# Computed shear modulus and Debye temperature for crystals that contain fluorine

The shear modulus and Debye temperature of 17 crystals that contain fluorine were computed with PBEsol in the unnamed plane-wave code. The table collects the results.

| crystal | structure | shear modulus (GPa) | elastic Debye temperature (K) |
|---|---|---|---|
| Cs2PtCl5F | I4mm | 7 | 134.2 |
| Pb2ClF3 | R3m | 14 | 174.6 |
| RbKAlAgF6 | F-43m | 15 | 259.1 |
| Ba4I2BrClF4 | I4mm | 15 | 190.9 |
| Na4CuPdF8 | P-1 | 16 | 292.8 |
| ThRb2F6 | P-62m | 19 | 239.6 |
| Ca2ClF3 | R3m | 24 | 373.2 |
| RbMnF3 | cubic perovskite | 31 | 356.4 |
| ZnTlF3 | cubic perovskite | 32 | 280.0 |
| Fe2TeSO8F2 | C2 | 32 | 394.2 |
| ZnF2 | Pbcn | 33 | 381.9 |
| NaMgF3 | Cmcm | 33 | 486.0 |
| MnCoF6 | R-3 | 35 | 422.1 |
| CsZnF3 | cubic perovskite | 36 | 337.9 |
| NaMgF3 | cubic perovskite | 44 | 566.2 |
| MgF2 | Pbcn | 48 | 583.8 |
| Nb2F | Fmmm | 55 | 369.1 |

- The Debye temperature is highest for MgF2 and lowest for Cs2PtCl5F.
- Crystals with a higher shear modulus mostly have a higher Debye temperature as well.
- For Nb2F and NaMgF3 (Cmcm) the order is not as expected. Nb2F has a higher shear modulus (55 GPa against 33 GPa) and a lower Debye temperature (369.1 K against 486.0 K).
- CsZnF3 and Fe2TeSO8F2 likewise depart from the trend. Of the two, CsZnF3 has the higher shear modulus (36 GPa and 32 GPa). The Debye temperature of CsZnF3 (337.9 K) is nonetheless lower than that of Fe2TeSO8F2 (394.2 K).
- Crystals that contain magnesium (3 of them) have a mean Debye temperature of 545.3 K, compared with 300.4 K for the others.